The table below gives the elastic constant C44 and band gap of 7 crystals that contain thallium. All values were calculated with r2SCAN in VASP.

```json
[
  {"crystal": "Ti3TlN", "structure": "Pm-3m", "C44 (GPa)": 37, "band gap (eV)": 0.0},
  {"crystal": "LuTlSe2", "structure": "R-3m", "C44 (GPa)": 28, "band gap (eV)": 1.3},
  {"crystal": "YTl3", "structure": "Cu3Au type", "C44 (GPa)": 21, "band gap (eV)": 0.0},
  {"crystal": "InTlTe2", "structure": "I4/mcm", "C44 (GPa)": 13, "band gap (eV)": 0.9},
  {"crystal": "KTlI2", "structure": "P-3m1", "C44 (GPa)": 10, "band gap (eV)": 3.4},
  {"crystal": "InTlS2", "structure": "I4/mcm", "C44 (GPa)": 10, "band gap (eV)": 1.2},
  {"crystal": "TlI", "structure": "CsCl type", "C44 (GPa)": 7, "band gap (eV)": 2.1}
]
```

If one sorts the crystals by elastic constant C44, the band gap mostly moves the other way: a higher elastic constant C44 tends to come with a smaller band gap. One exception is LuTlSe2. Its elastic constant C44 is higher than that of InTlTe2 (28 GPa against 13 GPa), and still its band gap, at 1.3 eV, is larger than that of InTlTe2, at 0.9 eV.